Calculated volume per atom and density of states near the Fermi level of 10 crystals that contain tin (RPBE, VASP). The mean atomic mass is not calculated but follows from the formula.

```
crystal           mean atomic mass (u)  volume per atom (Å³)  DOS within 0.2 eV of the Fermi level (states/eV per atom)
Ni4Si3Sn (R3)                    54.72                 13.25                                                        0.5
Si5SnC2 (Cm)                     35.39                 16.92                                                        0.1
Ni3SnPbS2 (R-3m)                 80.87                 18.40                                                        0.5
CoCuSn2 (Pnnm)                   89.97                 18.51                                                        0.6
NiCuSn2 (Pnnm)                   89.91                 18.80                                                        0.4
CuSn (CsCl type)                 91.13                 19.78                                                        0.4
CuPdSn2 (Pnnm)                  101.85                 20.54                                                        0.4
Al2Sn (P6_222)                   57.56                 21.28                                                        0.5
CuAuSn2 (Pnnm)                  124.48                 22.28                                                        0.3
CuAgSn2 (Pnnm)                  102.21                 22.40                                                        0.4
```

Of all entries, CuAgSn2 has the largest volume per atom and Ni4Si3Sn the smallest volume per atom, at 22.40 Å³ and 13.25 Å³. Crystals with a higher mean atomic mass mostly have a larger volume per atom. CoCuSn2 is an exception: its mean atomic mass is higher than that of Al2Sn (89.97 u against 57.56 u), yet its volume per atom is smaller (18.51 Å³ against 21.28 Å³).